**Bulk modulus, shear modulus, volume per atom and Poisson's ratio of crystals that contain silver**

The bulk modulus, shear modulus, volume per atom and Poisson's ratio below were calculated for 11 crystals that contain silver with EAM, using LAMMPS.

```
crystal,bulk modulus (GPa),shear modulus (GPa),volume per atom (Å³),Poisson's ratio
TiAlAg6 (Pmm2),102,31,17.2,0.364
Cu3Ag3Pt (Cmcm),106,35,14.3,0.350
Al3Cu4Ag3 (P3m1),111,31,15.1,0.372
Al2Cu2Ag (R3m),113,35,15.0,0.361
Ti3Ag5 (Amm2),114,33,17.5,0.370
AlCuAg2 (C2/c),122,39,15.8,0.356
Co2CuAg (P4mm),135,45,13.1,0.351
Cu5Ag3 (I4/mmm),143,49,14.0,0.347
AgAu2Pt (P2/m),157,33,16.3,0.401
CuAgPd2 (C2/m),158,41,14.7,0.381
Co10AgPd3 (Pm),173,58,12.6,0.349
```

Of the crystals, 4 contain aluminium. Their mean shear modulus is 34 GPa, against 42 GPa for the others. On the whole, the volume per atom is smaller where the shear modulus is higher. One exception is Ti3Ag5 compared with Al3Cu4Ag3: a higher shear modulus (33 GPa against 31 GPa), but a larger volume per atom (17.5 Å³ against 15.1 Å³).